Log entry: density and volume per atom of crystals of space group P3m1 that contain arsenic

This entry collects density and volume per atom of 13 crystals of space group P3m1 that contain arsenic. We calculated everything with PBEsol, using GPAW. Mean atomic mass is worked out from the formula, not computed in the runs.

```
crystal      density (g/cm³)  volume per atom (Å³)  mean atomic mass (u)
Ga6SbAs5               5.285                  24.0                 76.23
Sc2AsN                 3.788                  19.6                 44.71
Ga2AsN                 5.592                  17.0                 57.09
AlGa3In2As6            5.136                  24.7                 76.28
Al2Ga2Sb3As            4.824                  27.3                 79.20
Ga2SbAs3               5.131                  26.2                 81.00
AlGaIn4As6             5.285                  26.3                 83.79
La2AsN                 5.373                  28.3                 91.69
BiAsPI                 7.010                  26.2                110.44
Ga4SbAs3               5.325                  24.4                 78.18
Y2AsN                  4.626                  23.9                 66.69
Al2AsN                 3.713                  16.0                 35.72
AlIn2SbAs2             5.168                  28.3                 88.04
```

On the whole, crystals with a larger volume per atom also have a higher mean atomic mass, though not every pair follows this. Al2Ga2Sb3As and BiAsPI don't fit this. The volume per atom of Al2Ga2Sb3As is larger (27.3 Å³ vs. 26.2 Å³), but its mean atomic mass of 79.20 u is lower than the 110.44 u of BiAsPI. The 5 crystals that contain nitrogen have a mean volume per atom of 21.0 Å³. For the others the mean is 25.9 Å³. Swapping one element for the next one down its group raises the volume per atom each time: Sc2AsN 19.6 Å³, Y2AsN 23.9 Å³, La2AsN 28.3 Å³.